## Crystals of three elements: Fermi velocity, degree of spin polarisation near the Fermi level and net spin moment per atom

The table holds Fermi velocity, degree of spin polarisation near the Fermi level and net spin moment per atom for 15 crystals of three elements. The values come from PBEsol calculations run in FLEUR. The geometries come from a prior relaxation with PBE. The mean atomic mass column follows directly from each formula.

```
crystal,mean Fermi velocity (×10⁵ m/s),mean atomic mass (u),degree of spin polarisation (%),net moment per atom (μB)
TiAl2Co (Heusler),1.862,40,74.01,0.3
Fe2CoRu (P4/mmm),2.355,68,1.99,2.0
FeNi2Pt (C2/m),2.386,92,71.54,1.1
CoNiCu2 (Pmm2),2.461,61,62.85,0.5
TaRuC2 (P4/mmm),2.586,77,11.87,0.1
VCoN2 (R-3m),2.594,34,24.57,0.4
Mn2TeO (P3m1),2.623,63,34.24,2.1
Fe2CoNi (P4mm),2.649,57,56.93,1.8
Fe2CoPd (P2/m),2.709,69,69.77,1.9
CoNi2Pt (R3m),2.897,93,72.40,0.8
CoNiSn2 (Pmm2),2.958,89,51.35,0.1
Co2CuRu (P-6m2),3.157,71,24.49,0.6
Fe2NiPt (Pmmm),4.077,91,47.66,1.6
MnCo2Ge (Heusler),4.984,61,95.31,1.3
MnCdTe2 (P4/mmm),5.718,106,47.34,1.2
```

Of all entries, MnCo2Ge has the highest degree of spin polarisation near the Fermi level, at 95.31 %, and Fe2CoRu the lowest, at 1.99 %. Knowing the degree of spin polarisation near the Fermi level of a crystal in this table says little about its Fermi velocity. Fe2NiPt and MnCdTe2 have nearly the same degree of spin polarisation near the Fermi level (47.66 % and 47.34 %) but clearly different Fermi velocity (4.077 ×10⁵ m/s and 5.718 ×10⁵ m/s).